The surface energy and mean nearest-neighbour distance of 11 films with (10-10) faces were computed with SevenNet-l3i5+D3(BJ). SevenNet was used for all runs, and the table shows the results.

| crystal | crystal structure | film | surface energy (J/m²) | mean nearest-neighbour distance (Å) |
|---|---|---|---|---|
| AlN(10-10) | wurtzite | 8.1 Å | 2.58 | 1.83 |
| Si5PbC6(10-10) | P31m | 9.6 Å | 2.95 | 1.86 |
| Al5GaN6(10-10) | P31m | 14.1 Å | 2.70 | 1.87 |
| ZnO(10-10) | wurtzite | 8.5 Å | 1.14 | 1.92 |
| AlP(10-10) | wurtzite | 16.7 Å | 1.05 | 2.34 |
| GaInS3(10-10) | R32 | 7.3 Å | 0.17 | 2.36 |
| CdS(10-10) | wurtzite | 10.7 Å | 0.49 | 2.49 |
| ZnTe(10-10) | P6_3mc | 12.4 Å | 0.65 | 2.58 |
| InSb(10-10) | wurtzite | 11.8 Å | 0.44 | 2.83 |
| CsCdBr3(10-10) | P6_3/mmc | 6.6 Å | 0.14 | 2.97 |
| Na2MgPb(10-10) | P6_3/mmc | 17.8 Å | 0.60 | 3.07 |

In general, a larger mean nearest-neighbour distance goes with a lower surface energy. Compare Na2MgPb(10-10) with GaInS3(10-10). The mean nearest-neighbour distance is 3.07 Å for Na2MgPb(10-10) and 2.36 Å for GaInS3(10-10). The surface energy is 0.60 J/m² for Na2MgPb(10-10) and 0.17 J/m² for GaInS3(10-10), so it is higher for the crystal with the larger mean nearest-neighbour distance. Na2MgPb(10-10) has the largest mean nearest-neighbour distance in the table, 3.07 Å. AlN(10-10) has the smallest, 1.83 Å.